## Crystals that contain zinc: density, band gap and volume per atom

For 10 crystals that contain zinc, the table gives the density, band gap and volume per atom that HSEsol calculations in VASP yield. The formula alone fixes the mean atomic mass, so this column does not depend on the calculations.

```
crystal           density (g/cm³)  band gap (eV)  volume per atom (Å³)  mean atomic mass (u)
ZnCdTe2 (Pmc2_1)              5.8            1.8                30.812                   108
MgZnCd2Te4 (Pm)               5.3            1.9                32.113                   103
ZnHgSeS (P3m1)                6.6            1.2                23.683                    94
Zn3HgSe4 (P-4m2)              6.2            1.5                23.736                    89
ZnSnAs2 (I-42d)               5.6            0.8                24.629                    83
ZnBeTe2 (Pmc2_1)              5.5            2.3                24.781                    82
Zn3CdSe4 (P-4m2)              5.5            2.0                23.620                    78
Zn2GeSnAs4 (I-4)              5.5            1.0                23.362                    78
ZnGeAs2 (I-42d)               5.4            1.1                22.068                    72
ZnBeS2 (Pmc2_1)               3.5            4.2                16.546                    35
```

In most cases, a crystal with a higher mean atomic mass also shows a larger volume per atom. ZnHgSeS runs against this tendency: its mean atomic mass is higher than that of ZnBeTe2 (94 u against 82 u), yet its volume per atom is smaller (23.683 Å³ against 24.781 Å³). The mean volume per atom is 29.235 Å³ among the 3 crystals that contain tellurium, compared with 22.521 Å³ among the others.